We ran AM05 calculations in Quantum ESPRESSO on 10 crystals of space group P3m1 that contain oxygen, and what you see in the table are the resulting density and lattice parameter a. Keep in mind that the mean atomic mass comes from the formula, not from the calculations.

```json
[
  {"crystal": "LaYO3", "mean atomic mass (u)": 55, "density (g/cm³)": 6.196, "a (Å)": 3.7878},
  {"crystal": "La2LuYO6", "mean atomic mass (u)": 64, "density (g/cm³)": 7.374, "a (Å)": 3.7605},
  {"crystal": "La2YScO6", "mean atomic mass (u)": 51, "density (g/cm³)": 6.003, "a (Å)": 3.7476},
  {"crystal": "LaLuO3", "mean atomic mass (u)": 72, "density (g/cm³)": 8.496, "a (Å)": 3.7251},
  {"crystal": "La2YAlO6", "mean atomic mass (u)": 49, "density (g/cm³)": 5.976, "a (Å)": 3.7207},
  {"crystal": "LaScO3", "mean atomic mass (u)": 46, "density (g/cm³)": 5.618, "a (Å)": 3.6853},
  {"crystal": "LuYO3", "mean atomic mass (u)": 62, "density (g/cm³)": 8.154, "a (Å)": 3.5760},
  {"crystal": "LaAlO3", "mean atomic mass (u)": 43, "density (g/cm³)": 5.364, "a (Å)": 3.5335},
  {"crystal": "MgCd3O4", "mean atomic mass (u)": 53, "density (g/cm³)": 5.756, "a (Å)": 3.5205},
  {"crystal": "TaMoCO", "mean atomic mass (u)": 76, "density (g/cm³)": 11.851, "a (Å)": 2.8772}
]
```

Among these crystals, TaMoCO has the highest density, 11.851 g/cm³, while LaAlO3 has the lowest, 5.364 g/cm³. If you sort by mean atomic mass, you'll see that the density mostly goes up along with it, so a higher mean atomic mass tends to come with a higher density. Against the trend, La2LuYO6 has a higher mean atomic mass than LuYO3, 64 u against 62 u, and a density that is lower, 7.374 g/cm³ against 8.154 g/cm³. Why is La2LuYO6 less dense than LuYO3 when its atoms are heavier? Because each atom occupies 14.4 Å³, against 12.7 Å³ for LuYO3. Density is mass over volume, so the extra space more than makes up for the extra mass. The 7 crystals that contain lanthanum have a mean density of 6.432 g/cm³, and the rest have one of 8.587 g/cm³.